### Maximum atomic spin moment and gap between filled and empty levels of copper-doped crystals: calculated values

The table lists the maximum atomic spin moment and gap between filled and empty levels of 8 copper-doped crystals, calculated with PBE in CP2K. The calculations were carried out on structures relaxed with PBEsol.

| crystal | crystal structure | defect | max. spin moment of an atom (μB) | gap between filled and empty levels (eV) |
|---|---|---|---|---|
| CaMgS2 | R-3m | Cu-doped, cell of 28 atoms | 0.4 | 0.00 |
| Mg3H3N | Pm-3m | Cu-doped, cell of 28 atoms | 0.5 | 0.73 |
| ScTaPb2O6 | Amm2 | Cu-doped, cell of 40 atoms | 0.6 | 1.50 |
| ScZnAlO4 | R3m | Cu-doped, cell of 28 atoms | 0.6 | 0.00 |
| MgZnO2 | Cm | Cu-doped, −1.5% biaxial strain in the (10-10) plane, cell of 36 atoms | 0.7 | 1.01 |
| MgZn3O4 | Pm | Cu-doped, cell of 32 atoms | 0.7 | 0.76 |
| Hf3TiO8 | P-43m | Cu-doped, cell of 48 atoms | 0.9 | 0.30 |
| KMnF3 | cubic perovskite | Cu-doped, cell of 40 atoms | 4.8 | 0.00 |

The largest maximum atomic spin moment in the table was found for Cu-doped KMnF3, at 4.8 μB, and the smallest for Cu-doped CaMgS2, at 0.4 μB. We found no systematic connection between the gap between filled and empty levels and the maximum atomic spin moment here.